## Computed minimum optical phonon frequency, density and maximum zone-centre phonon frequency without LO shift across crystals that contain nickel

Calculated with CHGNet 0.3.0 in the chgnet package, the minimum optical phonon frequency, density and maximum zone-centre phonon frequency without LO shift of 13 crystals that contain nickel are collected in the table below.

```
crystal,min. optical phonon at Γ (cm⁻¹),density (g/cm³),"max. phonon at Γ, no LO shift (cm⁻¹)"
La2CdNiO6 (R-3),84.46,7.006,652.86
NiAs (NiAs type),47.96,7.720,193.97
NiBiO3 (R3m),94.57,8.555,486.39
FeNi2 (I4/mmm),117.25,8.828,201.21
CoNiTe2 (P-3m1),-86.82,8.559,238.75
La2NiHgO6 (R-3),78.69,7.951,491.19
MnNi2O3 (P-3m1),99.90,6.058,381.85
GaNi3 (Cu3Au type),125.94,8.942,226.20
NiS (NiAs type),-150.89,5.668,127.38
La2NiSnO6 (P4/mmm),-124.41,7.019,732.63
NiSi2 (fluorite),-172.12,4.856,56.12
MnInNi2 (Heusler),95.63,8.597,138.22
NiW (P4/mmm),124.62,15.224,199.91
```

Minimum optical phonon frequency and density tend to rise together here, with some exceptions. One exception: MnNi2O3 has the higher minimum optical phonon frequency (99.90 cm⁻¹ against -86.82 cm⁻¹ for CoNiTe2), yet its density (6.058 g/cm³) is lower than that of CoNiTe2 (8.559 g/cm³). At the top of the density range sits NiW with 15.224 g/cm³. At the bottom is NiSi2 with 4.856 g/cm³. Similar minimum optical phonon frequency does not guarantee similar density: GaNi3 (125.94 cm⁻¹, 8.942 g/cm³) and NiW (124.62 cm⁻¹, 15.224 g/cm³) are a case in point.

In the table below, a negative phonon frequency stands for an imaginary one, and its presence indicates that the structure is unstable as given.